Below are the density, elastic constant C13 and elastic constant C12 of 13 crystals that contain carbon. The values come from SevenNet-0 calculations done in SevenNet 0.13.0, not from measurement.

| crystal | density (g/cm³) | C13 (GPa) | C12 (GPa) |
|---|---|---|---|
| Si7C (P-4m2) | 2.51 | 83.0 | 66.48 |
| Si3C (R3m) | 2.76 | 85.0 | 59.88 |
| Si5Ge6C (P3m1) | 4.01 | 49.6 | 49.04 |
| TaSi7C8 (R3m) | 4.51 | 112.0 | 128.05 |
| Si3Sn2C5 (P3m1) | 4.94 | 94.4 | 131.86 |
| ZrAlC2 (R-3m) | 5.12 | 86.4 | 159.65 |
| Zr4C3O (R-3m) | 6.69 | 157.6 | 156.29 |
| AlMo4P2C (P-3m1) | 7.06 | 167.0 | 171.99 |
| Nb6PC5 (P-31m) | 7.29 | 170.8 | 217.03 |
| NbC (WC type) | 7.32 | 177.1 | 123.55 |
| ZrMoCN (R3m) | 7.87 | 174.9 | 196.90 |
| WSiC2 (P3m1) | 8.49 | 198.5 | 155.64 |
| Ti4W2CN (P-3m1) | 9.12 | 150.6 | 187.03 |

As a rule, the density tends to be higher where the elastic constant C13 is higher. Against the tendency, the density of Nb6PC5 is lower than that of Ti4W2CN (7.29 g/cm³ against 9.12 g/cm³), even though Nb6PC5 has the higher elastic constant C13 (170.8 GPa against 150.6 GPa). The 6 crystals that contain silicon have a mean density of 4.54 g/cm³, the others one of 7.21 g/cm³.